**Calculated elastic constant C44 and elastic constant C12 of crystals of two elements**

MEAM calculations performed in LAMMPS 22 Jul 2025 provide the elastic constant C44 and elastic constant C12 of the 12 crystals of two elements collected here.

```
crystal,structure,C44 (GPa),C12 (GPa)
Ti7V,P-6m2,42,93.4
Fe2Ni,I4/mmm,86,99.2
CoCu,P-3m1,52,135.8
Co3Cu4,R-3m,51,139.6
Co5Cu,P-3m1,67,142.6
FeCo9,P-6m2,69,144.4
NiPd,WC type,52,157.3
MnCo,CsCl type,93,174.6
Fe4Co3,R3,55,179.5
MnCo7,P4/mmm,129,181.0
CoPt7,Fm-3m,89,236.5
FePd,CsCl type,93,359.6
```

- No crystal in the table exceeds the elastic constant C44 of MnCo7 (129 GPa), and none falls below that of Ti7V (42 GPa).
- Elastic constant C12 and elastic constant C44 are positively correlated in this set: crystals whose elastic constant C12 is higher mostly have a higher elastic constant C44.
- One exception concerns NiPd and Fe2Ni. The elastic constant C12 is higher for NiPd (157.3 GPa) than for Fe2Ni (99.2 GPa), whereas the elastic constant C44 is lower for NiPd (52 GPa) than for Fe2Ni (86 GPa).
- A similar elastic constant C12 does not imply a similar elastic constant C44: Fe4Co3 and MnCo7 agree closely in elastic constant C12 (179.5 GPa and 181.0 GPa), yet their elastic constants C44 are 55 GPa and 129 GPa.
- For the crystals that contain copper, 3 in number, the elastic constant C44 averages 57 GPa. The others average 79 GPa.